Using revPBE in SIESTA, we obtain the lattice parameter c and lattice parameter b of 11 crystals of space group F222. The table below lists the results.

```json
[
  {"crystal": "SrYPt4C4", "c (Å)": 11.41, "b (Å)": 9.9225},
  {"crystal": "SrYIr4C4", "c (Å)": 9.80, "b (Å)": 9.4129},
  {"crystal": "SrYPd4C4", "c (Å)": 9.50, "b (Å)": 9.3768},
  {"crystal": "SrYCo4C4", "c (Å)": 9.11, "b (Å)": 8.8020},
  {"crystal": "HfSiGe", "c (Å)": 9.10, "b (Å)": 8.8649},
  {"crystal": "HfTiSi2Ge2", "c (Å)": 8.98, "b (Å)": 8.6902},
  {"crystal": "TiNbGe4", "c (Å)": 8.98, "b (Å)": 8.8056},
  {"crystal": "TiPdSi", "c (Å)": 8.91, "b (Å)": 8.5263},
  {"crystal": "TiPtSi", "c (Å)": 8.88, "b (Å)": 8.5535},
  {"crystal": "TiVGe4", "c (Å)": 8.82, "b (Å)": 8.6439},
  {"crystal": "TiSiGe", "c (Å)": 8.76, "b (Å)": 8.5312}
]
```

On the whole, the lattice parameter c rises with the lattice parameter b, with some exceptions. An exception is TiVGe4: its lattice parameter b of 8.6439 Å is larger than that of TiPdSi (8.5263 Å), while its lattice parameter c of 8.82 Å is smaller than that of TiPdSi (8.91 Å).

The lattice parameter c ranges from 8.76 Å for TiSiGe to 11.41 Å for SrYPt4C4. Of the crystals in the table, 4 contain carbon. Their mean lattice parameter c is 9.96 Å, that of the others 8.92 Å.